# Crystals that contain tin and their calculated maximum zone-centre phonon frequency without LO shift and estimated Vickers hardness

For 18 crystals that contain tin, the maximum zone-centre phonon frequency without LO shift and estimated Vickers hardness were calculated with GFN1-xTB, using tblite 0.8.0, and are collected in the table that follows.

| crystal | structure | max. phonon at Γ, no LO shift (cm⁻¹) | estimated Vickers hardness (GPa) |
|---|---|---|---|
| Ge7Sn | P-43m | 229.9 | 4.54 |
| Ge5Sn7 | P3m1 | 238.2 | 1.98 |
| Si5Ge6Sn | C2 | 343.4 | 5.46 |
| Si4Ge5Sn | Cm | 345.0 | 5.38 |
| Si2GeSn5 | Cm | 347.8 | 2.89 |
| Si4Ge5Sn | R3m | 347.9 | 5.00 |
| SiSn2 | P3m1 | 351.6 | 2.79 |
| Si7Sn | P-43m | 443.2 | 5.95 |
| Si5GeSn2 | Pm | 450.1 | 4.42 |
| Si4GeSn3 | P2 | 453.2 | 3.37 |
| Si7Sn | Amm2 | 459.3 | 5.97 |
| Si5Sn | C2/m | 473.6 | 5.63 |
| Si5Sn | P2/m | 487.9 | 5.77 |
| Si5Sn | Cmc2_1 | 505.1 | 4.42 |
| Si3SnC4 | P-43m | 726.7 | 17.54 |
| Si7SnC8 | F-43m | 751.6 | 19.14 |
| Si7SnC8 | P3m1 | 870.2 | 19.01 |
| Si4SnC5 | R3m | 876.3 | 18.44 |

The highest maximum zone-centre phonon frequency without LO shift in the table belongs to Si4SnC5 (876.3 cm⁻¹), the lowest to Ge7Sn (229.9 cm⁻¹). A general tendency may be observed here: the higher the estimated Vickers hardness, the higher, as a rule, the maximum zone-centre phonon frequency without LO shift. Consider, as a counterexample, Si5Ge6Sn and Si4GeSn3. The estimated Vickers hardness is 5.46 GPa for Si5Ge6Sn and 3.37 GPa for Si4GeSn3, whereas the maximum zone-centre phonon frequency without LO shift is 343.4 cm⁻¹ and 453.2 cm⁻¹, so the maximum zone-centre phonon frequency without LO shift of Si5Ge6Sn is lower despite its higher estimated Vickers hardness. Grouping the table, we obtain a mean maximum zone-centre phonon frequency without LO shift of 806.2 cm⁻¹ for the 4 crystals that contain carbon and of 391.2 cm⁻¹ for all others.